# A table of volume per atom and density for crystals that contain bismuth

Listed in the table are the volume per atom and density of 13 crystals that contain bismuth, computed with r2SCAN using the VASP code. The mean atomic mass was not obtained from the calculations but simply worked out from each formula.

```
crystal       structure  volume per atom (Å³)  density (g/cm³)  mean atomic mass (u)
Cs4Bi3Cl3            Cm                  49.6            4.236                126.49
AlInBi2            P3m1                  35.5            6.540                139.94
Ga2BiSb           P-4m2                  30.4            6.415                117.55
NaBi3        Cu3Au type                  30.0            8.996                162.48
Al2BiAs             R3m                  27.4            5.121                 84.47
NaBiSe2            R-3m                  26.8            6.033                 97.48
GeBiSbS4          I-4m2                  23.9            5.274                 75.94
Ag3Bi2AsSe6       P-3m1                  23.7            7.548                107.53
CuBi          NiAs type                  21.3           10.605                136.26
Ba2TaBiO6           R-3                  15.8            7.988                 76.06
SrBiO3             C2/m                  15.7            7.295                 68.92
AgBiO3              R-3                  14.7            8.236                 72.97
AlSn2BiO6         Fm-3m                  12.6            7.506                 56.94
```

Cs4Bi3Cl3 stands out with the largest volume per atom in the table (49.6 Å³), while the smallest volume per atom belongs to AlSn2BiO6 (12.6 Å³). The volume per atom follows the mean atomic mass fairly well here. In most pairs of crystals, the one with the higher mean atomic mass also has the larger volume per atom. Not every pair follows this pattern. Compare CuBi and Al2BiAs: CuBi has the higher mean atomic mass, 136.26 u to 84.47 u, and still its volume per atom, 21.3 Å³, is smaller than the 27.4 Å³ of Al2BiAs. Averaged over the 4 crystals that contain oxygen, the volume per atom is 14.7 Å³. For the remaining crystals the average is 29.8 Å³.